Let me start with what is in the table: 14 crystals that contain cadmium and their minimum direct gap, elastic constant C12 and Young's modulus, each value from an unnamed-code calculation with HSE06.

| crystal | minimum direct gap (eV) | C12 (GPa) | Young's modulus (GPa) |
|---|---|---|---|
| CdSnO3 (R3c) | 2.499 | 153.04 | 212.31 |
| ZrCdN2 (P3m1) | 2.405 | 120.83 | 175.40 |
| Cd2SeO (P-4m2) | 0.865 | 65.95 | 47.71 |
| CdCuAgSiS4 (I-4) | 2.150 | 60.59 | 65.15 |
| LiCdAgSiS4 (I-4) | 3.124 | 48.33 | 54.18 |
| NaCdAgSiS4 (I-4) | 2.932 | 44.64 | 44.16 |
| Mg2Cd3S5 (I-4m2) | 2.871 | 34.73 | 52.91 |
| MgCdS2 (P-4m2) | 3.142 | 34.45 | 53.42 |
| Al2CdTe4 (P-42m) | 2.282 | 33.74 | 44.12 |
| CdTe (R3m) | 1.531 | 31.61 | 38.89 |
| Mg2Cd3Se5 (I-4m2) | 2.203 | 29.17 | 45.32 |
| MgCdSe2 (P-4m2) | 2.435 | 28.94 | 45.46 |
| Mg2Cd3Te5 (I-4m2) | 2.126 | 21.90 | 37.97 |
| MgCdTe2 (P-4m2) | 2.301 | 21.85 | 37.55 |

If we look down the Young's modulus column, CdSnO3 has the highest Young's modulus, 212.31 GPa, while MgCdTe2 has the lowest Young's modulus, 37.55 GPa. There's a trend here: go to a higher Young's modulus and the elastic constant C12 tends to be higher too. Not every pair fits. With 45.46 GPa, MgCdSe2 has a higher Young's modulus than Al2CdTe4 (44.12 GPa), and still its elastic constant C12 of 28.94 GPa is lower than that of Al2CdTe4, 33.74 GPa. For MgCdS2 53.42 GPa, MgCdSe2 45.46 GPa, MgCdTe2 37.55 GPa, where one element steps down a group, the Young's modulus decreases from each crystal to the next.